Take 20 crystals of two elements. Their volume per atom and density were worked out with revPBE+D3(BJ) in VASP, and that is what the table shows. The mean atomic mass isn't a result of the calculations. It follows directly from the formula.

```
crystal     structure  volume per atom (Å³)  mean atomic mass (u)  density (g/cm³)
Cu3Au      Cu3Au type                  12.6                  96.9             12.8
HfO2           Pca2_1                  11.4                  70.2             10.2
RhH       zinc blende                   8.5                  52.0             10.2
YbH3            Fm-3m                   7.7                  44.0              9.5
BiTe             R-3m                  31.1                 168.3              9.0
MoSe2        P6_3/mmc                  19.0                  84.6              7.4
TlBr        CsCl type                  34.5                 142.1              6.8
SnO            P4/nmm                  17.1                  67.4              6.5
AlNi        CsCl type                  11.4                  42.8              6.2
GaAs         wurtzite                  22.6                  72.3              5.3
GaSe         P6_3/mmc                  24.0                  74.3              5.1
La2O3           P-62m                  22.7                  65.2              4.8
MnO2            P-3m1                  10.8                  29.0              4.5
Mg3Sb2          P-3m1                  24.7                  63.3              4.3
CrF2        CdI2 type                  12.7                  30.0              3.9
ScAl3      Cu3Au type                  16.3                  31.5              3.2
CO2             I-42d                   7.8                  14.7              3.1
BP           wurtzite                  11.2                  20.9              3.1
KBr         rock salt                  36.0                  59.5              2.7
Li2S     antifluorite                  13.9                  15.3              1.8
```

- Of all the crystals here, the density is highest for Cu3Au (12.8 g/cm³) and lowest for Li2S (1.8 g/cm³).
- The density and the mean atomic mass go the same way on the whole, in that the higher the one, the higher the other, as a rule rather than without fail.
- Compare RhH with GaSe. The density is higher for RhH (10.2 g/cm³ against 5.1 g/cm³), but the mean atomic mass of RhH is lower (52.0 u against 74.3 u).
- So GaSe has the heavier atoms and still the lower density, because its atoms take up more room, 24.0 Å³ each compared with 8.5 Å³ in RhH.
- Another exception shows up when you put YbH3 next to GaAs. The density of YbH3 is higher, 9.5 g/cm³ to 5.3 g/cm³, while its mean atomic mass is lower, 44.0 u to 72.3 u.
- You might expect the heavier atoms of GaAs to make it the denser of the two, but each atom there occupies 22.6 Å³, compared with 7.7 Å³ in YbH3, and that is why GaAs comes out less dense.